In this exercise we work with 6 crystals of space group P-31m, whose density of states near the Fermi level, lattice parameter c, density and mean nearest-neighbour distance were computed at the PBE level in SIESTA.

| crystal | DOS within 0.2 eV of the Fermi level (states/eV per atom) | c (Å) | density (g/cm³) | mean nearest-neighbour distance (Å) |
|---|---|---|---|---|
| Fe2N | 0.982 | 4.338 | 7.41 | 1.91 |
| Cr2N | 1.059 | 4.416 | 6.75 | 1.92 |
| Mn6O | 1.183 | 3.968 | 8.02 | 1.95 |
| V2N | 0.562 | 4.554 | 6.08 | 1.99 |
| Ta2N | 0.341 | 4.962 | 15.42 | 2.16 |
| Nb2N | 0.406 | 5.000 | 8.12 | 2.17 |

If the rows are compared pairwise, the one with the higher density of states near the Fermi level usually has the smaller lattice parameter c. Against the tendency, Cr2N combines a higher density of states near the Fermi level than Fe2N (1.059 states/eV per atom against 0.982 states/eV per atom) with a lattice parameter c that is larger (4.416 Å against 4.338 Å).